### Calculated values of effective hole mass and minimum direct gap for a set of crystals that contain yttrium

For this table we calculated the effective hole mass and minimum direct gap of 18 crystals that contain yttrium, using LDA (VWN) as implemented in FLEUR. The structures used here were relaxed beforehand with PBEsol. Unlike the other columns, the mean atomic mass is worked out from the formula alone.

| crystal | structure | mean atomic mass (u) | hole mass (mₑ) | minimum direct gap (eV) |
|---|---|---|---|---|
| YGa2InO6 | P-3m1 | 43.9 | 1.95 | 2.18 |
| CsYTe2 | R-3m | 119.3 | 0.32 | 1.76 |
| KYTe2 | R-3m | 95.8 | 0.31 | 2.04 |
| YScInN3 | I4mm | 48.5 | 0.38 | 0.56 |
| Y2GaN3 | I4/mmm | 48.3 | 0.36 | 0.67 |
| YScGaN3 | Imm2 | 40.9 | 0.60 | 1.53 |
| YAl2InN4 | P3m1 | 39.2 | 0.48 | 1.35 |
| Y2ScInN4 | R3m | 49.2 | 0.42 | 1.41 |
| La4Y2O9 | C2/m | 58.5 | 1.74 | 3.86 |
| YInN2 | R-3m | 57.9 | 0.62 | 1.94 |
| YTaO4 | P-4m2 | 55.6 | 1.34 | 2.77 |
| LuYO3 | P3m1 | 62.4 | 0.85 | 4.19 |
| YScN2 | P3m1 | 40.5 | 0.44 | 1.84 |
| YAlO3 | Imma | 32.8 | 0.96 | 4.32 |
| YBO3 | cubic perovskite | 29.5 | 0.74 | 3.78 |
| YAlO3 | P3m1 | 32.8 | 1.30 | 3.06 |
| YAlO3 | cubic perovskite | 32.8 | 0.79 | 3.39 |
| YAlN2 | P4/mmm | 36.0 | 0.23 | 0.50 |

The effective hole mass spans from 0.23 mₑ for YAlN2 up to 1.95 mₑ for YGa2InO6. On the whole, effective hole mass and minimum direct gap rise together here: a larger effective hole mass usually comes with a larger minimum direct gap. One exception is YAl2InN4. Its effective hole mass is larger than that of KYTe2 (0.48 mₑ against 0.31 mₑ), yet its minimum direct gap is smaller (1.35 eV against 2.04 eV). Averaged over the 8 crystals that contain oxygen, the effective hole mass is 1.21 mₑ. For the remaining crystals it is 0.42 mₑ.